## Comparing films with (10-10) faces by work function and surface energy

Here are 17 films with (10-10) faces, each with its work function and surface energy as calculated using r2SCAN in VASP 6.6.1.

<table>
<tr><th>crystal</th><th>crystal structure</th><th>film</th><th>work function (eV)</th><th>surface energy (J/m²)</th></tr>
<tr><td>YOs2(10-10)</td><td>P6_3/mmc</td><td>4.5 Å</td><td>3.070</td><td>2.24</td></tr>
<tr><td>ScOs2(10-10)</td><td>P6_3/mmc</td><td>13.4 Å</td><td>3.624</td><td>2.62</td></tr>
<tr><td>Pb(10-10)</td><td>hcp</td><td>14.9 Å</td><td>3.768</td><td>0.29</td></tr>
<tr><td>ZrAl2(10-10)</td><td>P6_3/mmc</td><td>13.7 Å</td><td>3.817</td><td>1.79</td></tr>
<tr><td>MgZn2(10-10)</td><td>P6_3/mmc</td><td>8.9 Å</td><td>3.965</td><td>0.90</td></tr>
<tr><td>TaCo2(10-10)</td><td>P6_3/mmc</td><td>4.1 Å</td><td>4.098</td><td>3.02</td></tr>
<tr><td>Ta2NbC3(10-10)</td><td>P-3m1</td><td>5.4 Å</td><td>4.225</td><td>3.32</td></tr>
<tr><td>Ta2AlC(10-10)</td><td>P6_3/mmc</td><td>13.3 Å</td><td>4.232</td><td>3.15</td></tr>
<tr><td>Cu2Ag(10-10)</td><td>P-3m1</td><td>7.0 Å</td><td>4.457</td><td>1.25</td></tr>
<tr><td>ZrTa2C3(10-10)</td><td>P-3m1</td><td>11.0 Å</td><td>4.462</td><td>3.70</td></tr>
<tr><td>TaN(10-10)</td><td>P-62m</td><td>12.0 Å</td><td>4.580</td><td>2.94</td></tr>
<tr><td>Ni3Sn(10-10)</td><td>P6_3/mmc</td><td>4.5 Å</td><td>4.615</td><td>1.44</td></tr>
<tr><td>Ir3W(10-10)</td><td>P6_3/mmc</td><td>14.3 Å</td><td>5.076</td><td>3.18</td></tr>
<tr><td>IrRu(10-10)</td><td>P-3m1</td><td>4.7 Å</td><td>5.212</td><td>2.76</td></tr>
<tr><td>Pt2Si(10-10)</td><td>P-62m</td><td>5.6 Å</td><td>5.217</td><td>1.67</td></tr>
<tr><td>AlAgO2(10-10)</td><td>R-3m</td><td>6.7 Å</td><td>5.431</td><td>2.66</td></tr>
<tr><td>Ir(10-10)</td><td>hcp</td><td>11.8 Å</td><td>5.540</td><td>2.47</td></tr>
</table>

- No crystal in the table has a work function above that of Ir(10-10), which comes to 5.540 eV, and none falls below that of YOs2(10-10), at 3.070 eV.
- Plotting the surface energy against the work function for these crystals would give a scatter with no clear trend.
- The work function of Pb(10-10) (3.768 eV) is close to that of ZrAl2(10-10) (3.817 eV), but the surface energy is not: 0.29 J/m² for Pb(10-10), 1.79 J/m² for ZrAl2(10-10).
- Those 3 crystals that contain iridium come out at 5.276 eV for the mean work function, and the remaining crystals at 4.254 eV.